**Band gap, electron affinity and ionisation energy, computed for sheets that contain sulfur**

Listed are 9 sheets that contain sulfur. For each, band gap, electron affinity and ionisation energy were calculated with HSE06@PBE, using GPAW. Input structures: relaxed with PBE+D3(BJ).

```
crystal                    form  band gap (eV)  electron affinity (eV)  ionisation energy (eV)
Hf3Se5S            single layer          1.377                     4.6                   6.016
BiSbS2I2           single layer          2.440                     4.2                   6.680
Bi4Se3S3           single layer          1.470                     4.9                   6.404
Hf2SnS6                2 layers          1.926                     5.2                   7.102
SiS2                   2 layers          4.280                     2.9                   7.168
Ga2In2TeS3             2 layers          1.744                     4.1                   5.817
ZrHf2Se4S2         single layer          1.429                     4.7                   6.085
PtS2        parallel, S over Pt          1.979                     4.5                   6.485
InS          parallel, S over S          2.296                     4.4                   6.691
```

In most cases, the larger the band gap, the higher the ionisation energy. BiSbS2I2 departs from the tendency relative to Hf2SnS6: band gap 2.440 eV against 1.926 eV, ionisation energy 6.680 eV against 7.102 eV. Its ionisation energy is thus lower although its band gap is larger. Likewise, Ga2In2TeS3 (band gap 1.744 eV, ionisation energy 5.817 eV) and ZrHf2Se4S2 (band gap 1.429 eV, ionisation energy 6.085 eV) do not follow the tendency: Ga2In2TeS3 has the larger band gap, but its ionisation energy is lower.